## Computed maximum atomic spin moments of crystals of space group Fm-3m

This table holds maximum atomic spin moments of 14 crystals of space group Fm-3m. None of it is measured. I calculated everything with PBE in FLEUR MaX-R8.1. The geometries come from an earlier PBEsol relaxation. The mean atomic mass is not computed. I derived it from the formula. These results say nothing about whether each crystal can actually be made, and some have never left paper.

```
crystal    mean atomic mass (u)  max. spin moment of an atom (μB)
Ba2TaRuO6                 65.27                               0.7
SrRu2PbO6                 59.30                               1.0
Sr2CoWO6                  51.40                               2.6
Ba2TiMnO6                 47.35                               2.5
Sr2FeTeO6                 45.47                               3.6
Sr2TiReO6                 50.53                               0.0
NbFe3                     65.11                               2.5
Sr2MnWO6                  51.00                               3.3
Sr2FeCuO6                 39.06                               2.4
FeNi3                     57.98                               2.8
Sr2NiWO6                  51.38                               1.6
Fe3Si                     48.91                               2.5
FePb2TeO6                 69.38                               3.7
MnFeNi6                   57.87                               3.2
```

There is no obvious link between the mean atomic mass and the maximum atomic spin moment in these data.